The following table gives change in volume per atom and distance to the site's neighbours for 8 point defects in crystals that contain tellurium, as calculated by GPAW 26.7.0 at the PBE+D3(BJ) level.

```
crystal      crystal structure                                                                defect  change in volume (%)  mean distance to neighbours (Å)
Te                      P3_121  Bi-doped, +1.2% biaxial strain in the (0001) plane, cell of 27 atoms                 -0.70                            2.982
W2TeS3                     R3m                                             V-doped, cell of 24 atoms                 -0.67                            2.505
MoTeSe                   P-6m2                                            Bi-doped, cell of 24 atoms                  5.00                            3.058
Bi3Te2S                  P-3m1                                                                 25% B                 -1.83                            2.510
Ga2TeSe                   P3m1                                                              3.12% Zn                 -0.73                            2.561
ZrHfTe2Se2                P2/m                                                                25% Sb                 -2.25                            2.896
Hf2TeSe2S                 P3m1  Cl-doped, +1.2% biaxial strain in the (0001) plane, cell of 24 atoms                  0.23                            2.698
Ga2Tl2TeSe3               P3m1                                                                25% Mg                 -3.13                            2.764
```

Distance to the site's neighbours: maximum 3.058 Å for Bi-doped MoTeSe, minimum 2.505 Å for V-doped W2TeS3. No clear dependence of change in volume per atom on distance to the site's neighbours is apparent in these data. For the 3 entries that contain sulfur, the mean distance to the site's neighbours is 2.571 Å. It is 2.852 Å for all other entries.